Calculated maximum atomic spin moment and maximum gap near the Fermi level, point defects in crystals that contain nitrogen

The table lists the maximum atomic spin moment and maximum gap near the Fermi level of 10 point defects in crystals that contain nitrogen. All values were calculated with r2SCAN in VASP.

\begin{tabular}{lrrrr}
\hline
crystal & crystal structure & defect & max. spin moment of an atom (μB) & max. gap near the Fermi level (eV) \\
\hline
Si3N4 & P31c & S-doped, cell of 28 atoms & 0.076 & 4.523 \\
AlN & wurtzite & 6.25\% C & 0.315 & 3.607 \\
BaSi6N8 & Imm2 & 12.5\% C & 0.338 & 2.330 \\
ScAl3N4 & Pm-3m & N vacancy (next to 4 Al and 2 Sc), cell of 31 atoms & 0.127 & 1.509 \\
Si5SnN8 & Pm & N vacancy (site 4 of 8), cell of 27 atoms & 0.203 & 1.256 \\
Si2Ge3SnN8 & Pm & 6.25\% C & 0.403 & 1.226 \\
Ge3N4 & P6\_3/m & 8.33\% Ag & 0.499 & 1.088 \\
GaN & wurtzite & 5.56\% Au & 0.550 & 1.001 \\
Al2Ga3InN6 & Cm & 25\% Mn & 3.655 & 0.681 \\
Hf3N4 & I-43d & Ir-doped, cell of 28 atoms & 0.485 & 0.537 \\
\hline
\end{tabular}

Where the maximum gap near the Fermi level was larger, the maximum atomic spin moment was mostly smaller. An example that did not follow was AlN with 6.25% C against the N vacancy in ScAl3N4. The maximum gap near the Fermi level was 3.607 eV for AlN with 6.25% C and 1.509 eV for the N vacancy in ScAl3N4, yet the maximum atomic spin moment of AlN with 6.25% C (0.315 μB) was larger than that of the N vacancy in ScAl3N4 (0.127 μB). The maximum atomic spin moment was largest for Al2Ga3InN6 with 25% Mn and smallest for S-doped Si3N4, with values of 3.655 μB and 0.076 μB.